## Computed change in volume per atom and substitution energy of point defects in crystals that contain titanium

This table covers 14 point defects in crystals that contain titanium. Their change in volume per atom and substitution energy were obtained from calculations with PBE in Quantum ESPRESSO.

```
crystal,crystal structure,defect,change in volume (%),substitution energy (eV)
Ti4C3N,R-3m,"O-doped, cell of 32 atoms",0.32,-1.9
Ti4CN3,P4/mmm,"O-doped, cell of 32 atoms",0.35,-1.8
BaSrTi2O6,P4mm,"F-doped, cell of 40 atoms",-0.83,-0.6
Ba2TiNbO6,P4/mmm,"La-doped, cell of 30 atoms",-0.64,-0.4
ZrTiO4,I-4m2,"Hf-doped, cell of 30 atoms",-0.15,-0.4
TiMoN2,P-6,"W-doped, cell of 36 atoms",0.05,0.1
Ti,hcp,"Zr-doped, cell of 36 atoms",0.98,0.2
TiNbRu2,Heusler,"Fe-doped, cell of 32 atoms",-0.41,0.2
TiC,rock salt,"W-doped, cell of 32 atoms",0.01,0.9
Ti2GeC,P6_3/mmc,"Mo-doped, cell of 32 atoms",-0.44,1.2
ZrHfTi2N4,I-4m2,"V-doped, cell of 32 atoms",-0.23,1.6
HfTiS4,Pc,"P-doped, cell of 24 atoms",0.03,1.8
TiTa2NiO8,Imm2,"W-doped, cell of 36 atoms",-0.46,2.7
ZrTi2N3,I4/mmm,"W-doped, cell of 30 atoms",0.20,3.4
```

In these crystals, the substitution energy and the change in volume per atom do not appear to be related in any clear way. The substitution energy ranges from -1.9 eV for O-doped Ti4C3N to 3.4 eV for W-doped ZrTi2N3. All defects are treated as neutral. Their energies are given for exchange of atoms with the pure elements.